### Computed density and mean nearest-neighbour distance of crystals that contain arsenic

Listed here are 7 crystals that contain arsenic together with their density and mean nearest-neighbour distance. The calculations used r2SCAN as implemented in the unnamed code. The column of mean atomic mass is taken from the formulas alone. Calculations of this kind do not show whether all of these crystals can be made, and some exist only on paper.

| crystal | density (g/cm³) | mean atomic mass (u) | mean nearest-neighbour distance (Å) |
|---|---|---|---|
| ScAsO4 (I4_1/amd) | 4.413 | 30.65 | 1.761 |
| Ca3NbAs2C (P-6m2) | 3.870 | 53.57 | 2.648 |
| Al3InBAs5 (R3m) | 4.349 | 58.12 | 2.368 |
| GaAlAs2 (Cm) | 4.485 | 61.64 | 2.455 |
| Ga4In4As3P5 (Amm2) | 4.867 | 69.86 | 2.444 |
| NaLiSn4As4 (P2/m) | 5.344 | 80.45 | 2.741 |
| GaIn3As4 (Cm) | 5.485 | 89.23 | 2.552 |

The density is highest for GaIn3As4 and lowest for Ca3NbAs2C, at 5.485 g/cm³ and 3.870 g/cm³ respectively. As a rule, the entries with a higher mean atomic mass are also those with a higher density.

Compare Ca3NbAs2C with ScAsO4. Ca3NbAs2C has the higher mean atomic mass, 53.57 u against 30.65 u, and still its density of 3.870 g/cm³ is lower than the 4.413 g/cm³ of ScAsO4. Ca3NbAs2C is the less dense of the two even with heavier atoms. The reason is the room they take, 22.99 Å³ per atom compared with 11.53 Å³ for ScAsO4, because density is mass per atom over volume per atom.